This exercise uses 19 crystals that contain strontium. Their densities of states near the Fermi level come from calculations with PBE in FLEUR. Structure relaxation was done earlier, with PBEsol. Note the mean atomic mass column. It is taken from the formula, not from the calculations.

| crystal | mean atomic mass (u) | DOS within 0.2 eV of the Fermi level (states/eV per atom) |
|---|---|---|
| Sr2MnAlO6 (P4/mmm) | 35.32 | 0.555 |
| Sr2VMnO6 (P4/mmm) | 37.71 | 0.212 |
| SrCaCu2O4 (P4/mmm) | 39.85 | 0.178 |
| Sr2ZrRuO6 (I4/m) | 46.35 | 0.257 |
| SrLi2Ga2 (I4/mmm) | 48.19 | 0.310 |
| Sr2CoWO6 (Fm-3m) | 51.40 | 0.436 |
| SrAl2Ge2 (P-3m1) | 57.37 | 0.114 |
| SrAlGe (P-6m2) | 62.41 | 0.405 |
| SrCd2S3 (Cmmm) | 68.10 | 0.129 |
| SrMn2As2 (P-3m1) | 69.47 | 0.354 |
| SrScSi2Sn2 (Amm2) | 71.03 | 0.431 |
| Sr2TlAsCl2 (P-6m2) | 87.57 | 0.621 |
| SrAg2As2 (P4/nmm) | 90.64 | 0.294 |
| SrCdGe (P-6m2) | 90.89 | 0.446 |
| Sr5AlIn4 (P4/mmm) | 92.44 | 0.555 |
| SrNiPt (Imma) | 113.80 | 0.791 |
| SrPt2As2 (P4/nmm) | 125.52 | 0.561 |
| SrIr2 (cubic Laves) | 157.35 | 1.008 |
| SrPt2 (cubic Laves) | 159.26 | 0.672 |

Crystals with a higher mean atomic mass mostly have a higher density of states near the Fermi level as well. Compare SrCd2S3 and Sr2MnAlO6. The mean atomic mass is higher for SrCd2S3, 68.10 u against 35.32 u. Still, the density of states near the Fermi level of SrCd2S3 is lower, 0.129 states/eV per atom against 0.555 states/eV per atom.

Likewise, SrAg2As2 does not follow the trend when set beside Sr2CoWO6. It has a higher mean atomic mass (90.64 u against 51.40 u). Yet its density of states near the Fermi level is lower (0.294 states/eV per atom against 0.436 states/eV per atom). The density of states near the Fermi level ranges from 0.114 states/eV per atom for SrAl2Ge2 to 1.008 states/eV per atom for SrIr2. The mean density of states near the Fermi level is 0.675 states/eV per atom for the 3 crystals that contain platinum. For the others it is 0.394 states/eV per atom.

Whether all of these crystals can be made is not shown by calculations of this kind. Some exist only on paper.